The table below lists the surface energy and band gap of 9 films that contain oxygen, all calculated with PBEsol in VASP 6.6.1.

| crystal | crystal structure | film | surface energy (J/m²) | band gap (eV) |
|---|---|---|---|---|
| VTlO3(010) | Pbcm | 16.4 Å | 0.224 | 2.6 |
| HfMoO5(100) | Pmn2_1 | 5.7 Å | 0.405 | 2.3 |
| ZnO(100) | P4_2/mnm | 11.1 Å | 0.680 | 1.0 |
| CdO(10-10) | wurtzite | 15.7 Å | 0.817 | 0.2 |
| Ca2Ti2MnO8(110) | C2/m | 5.2 Å | 0.959 | 1.6 |
| LuOF(0001) | R-3m | 6.2 Å | 1.134 | 4.4 |
| NaMoO2(11-20) | R-3m | 8.5 Å | 1.241 | 0.0 |
| Ca3MnO4(010) | C2/m | 8.3 Å | 1.353 | 0.2 |
| ScAlO3(11-20) | R3c | 7.6 Å | 1.603 | 3.7 |

In this table, band gap and surface energy show no clear relation to each other.